## Table of minimum optical phonon frequency, shear modulus, Poisson's ratio and transverse speed of sound: crystals of space group C2/m

Below are the minimum optical phonon frequency, shear modulus, Poisson's ratio and transverse speed of sound of 12 crystals of space group C2/m, as calculated using PET-MAD-S 1.6 in UPET.

```
crystal      min. optical phonon at Γ (cm⁻¹)  shear modulus (GPa)  Poisson's ratio  transverse speed of sound (km/s)
Zr4W3N7                              −171.69                55.11           0.3767                              2.29
Ga6SbPS4                              −37.28                15.41           0.3709                              1.73
Cu3AuSn4                               48.01                27.84           0.3506                              1.75
Hg2Sn2Te3Se                           −41.15                16.00           0.3373                              1.43
Sr3PbF8                                63.26                33.09           0.3063                              2.52
Ta2Br                                  36.61                61.78           0.3016                              2.18
Cd8Se5S3                               40.35                32.24           0.3011                              2.21
Zr5NbN6                                87.36               115.20           0.2744                              3.97
Zr5SiN6                              −241.07               132.86           0.2435                              4.40
Zr2HfN3                               102.43               132.11           0.2420                              3.77
Y6ScInN8                               91.37               109.71           0.2145                              4.29
NbWSi2Ge2                             154.22               144.51           0.1582                              4.01
```

Crystals whose Poisson's ratio is higher mostly show a lower minimum optical phonon frequency. Compare Cu3AuSn4 with Zr5SiN6: Poisson's ratio 0.3506 against 0.2435, minimum optical phonon frequency 48.01 cm⁻¹ against −241.07 cm⁻¹. Here the higher Poisson's ratio comes with a higher minimum optical phonon frequency, contrary to the tendency.

Where the table gives a phonon frequency below zero, this is an imaginary frequency, and the structure cannot be regarded as stable in this form.